Crystals of two elements and their mean nearest-neighbour distance, bulk modulus, elastic constant C44 and electron mean free path at 300 K

The following table gives the mean nearest-neighbour distance, bulk modulus, elastic constant C44 and electron mean free path at 300 K of 10 crystals of two elements, as calculated with PBEsol in the unnamed code.

| crystal | structure | mean nearest-neighbour distance (Å) | bulk modulus (GPa) | C44 (GPa) | electron mean free path at 300 K (nm) |
|---|---|---|---|---|---|
| LaAl2 | cubic Laves | 3.0139 | 71.58 | 43.92 | 4 |
| LuAl3 | Cu3Au type | 2.9303 | 86.51 | 72.70 | 19 |
| Ti3Cu | Pm-3n | 2.5361 | 132.65 | 49.68 | 2 |
| Ti5Ru3 | P4/mmm | 2.6247 | 191.86 | 88.05 | 9 |
| V2Mo | cubic Laves | 2.5911 | 229.49 | 78.07 | 7 |
| Nb2Mo3 | R-3m | 2.7284 | 240.28 | 114.98 | 16 |
| TiW2 | CdI2 type | 2.7070 | 243.08 | 94.72 | 5 |
| ZrIr3 | Cu3Au type | 2.7809 | 298.47 | 220.88 | 10 |
| TaW7 | P-4m2 | 2.5982 | 303.87 | 91.08 | 11 |
| TiIr3 | I4/mmm | 2.7123 | 320.93 | 228.56 | 5 |

The bulk modulus and the elastic constant C44 tended to rise together: where the bulk modulus was higher, the elastic constant C44 was usually higher as well. This did not hold for TaW7 and Nb2Mo3. The bulk modulus of TaW7, 303.87 GPa, exceeded that of Nb2Mo3, 240.28 GPa, but the elastic constant C44 of TaW7 was lower, at 91.08 GPa against 114.98 GPa. With values of bulk modulus of 298.47 GPa and 303.87 GPa, ZrIr3 and TaW7 were almost alike in this respect, yet their elastic constant C44 was clearly different: 220.88 GPa for ZrIr3 and 91.08 GPa for TaW7.